### Calculated maximum gap near the Fermi level and distance to the site's neighbours for point defects in crystals that contain antimony

Below are the calculated maximum gap near the Fermi level and distance to the site's neighbours of 8 point defects in crystals that contain antimony. The calculations used PBE as implemented in CP2K.

\begin{tabular}{lrrrr}
\hline
crystal & crystal structure & defect & max. gap near the Fermi level (eV) & mean distance to neighbours (Å) \\
\hline
Al3GaSb4 & R3m & 8.33\% Zn & 0.41 & 2.664 \\
K2NbSbO6 & Fm-3m & Sn-doped, cell of 40 atoms & 0.70 & 2.076 \\
Al4Sb3As & Amm2 & Zn-doped, cell of 32 atoms & 0.27 & 2.636 \\
Li3Sb & Fm-3m & 4.17\% Pb & 0.68 & 2.933 \\
Al3GaSbAs2P & Pm & Zn-doped, cell of 32 atoms & 0.33 & 2.521 \\
BiSbTe2S & – & 25\% As, sheet & 0.74 & 2.771 \\
Al2In2SbAs2P & Pmm2 & 12.5\% Se & 0.26 & 2.703 \\
In5SbP4 & I-4m2 & 20\% Mg & 0.24 & 2.599 \\
\hline
\end{tabular}

Among these crystals, BiSbTe2S with 25% As has the largest maximum gap near the Fermi level, 0.74 eV, and In5SbP4 with 20% Mg has the smallest, 0.24 eV. Sorting the crystals by maximum gap near the Fermi level does not bring any clear order into their distances to the site's neighbours. Separating the table into crystals that contain phosphorus and those that do not gives mean maximum gaps near the Fermi level of 0.28 eV for the 3 in the first group and 0.56 eV for the rest.